The table below lists the work function, mean nearest-neighbour distance and surface energy of 9 films with (100) faces, all calculated with LDA in CP2K.

| crystal | crystal structure | film | work function (eV) | mean nearest-neighbour distance (Å) | surface energy (J/m²) |
|---|---|---|---|---|---|
| TiSi(100) | Pnma | 9.6 Å | 3.1 | 2.42 | 2.766 |
| Sc2AlN3(100) | C2/m | 4.6 Å | 3.5 | 1.97 | 3.502 |
| ZrTiSi2(100) | Pmn2_1 | 7.5 Å | 4.0 | 2.47 | 2.214 |
| NiGe(100) | Pnma | 7.9 Å | 4.6 | 2.32 | 2.252 |
| TiSi2(100) | Cmcm | 8.9 Å | 4.7 | 2.45 | 2.383 |
| TiNiSi2(100) | Pmn2_1 | 3.8 Å | 4.7 | 2.32 | 1.852 |
| CoNi2Si6(100) | Immm | 3.8 Å | 4.8 | 2.27 | 1.800 |
| CuSe2(100) | Pnnm | 12.4 Å | 5.1 | 2.38 | 0.653 |
| VO2(100) | P4_2/mnm | 11.3 Å | 6.1 | 1.82 | 1.020 |

The highest surface energy in the table belongs to Sc2AlN3(100) (3.502 J/m²). The lowest belongs to CuSe2(100) (0.653 J/m²). Now compare surface energy with work function. On the whole, the crystals with a higher surface energy are the ones whose work function is smaller. A departure from this is found for TiSi2(100) and ZrTiSi2(100). Although the surface energy of TiSi2(100) is higher (2.383 J/m² versus 2.214 J/m²), its work function is larger (4.7 eV versus 4.0 eV).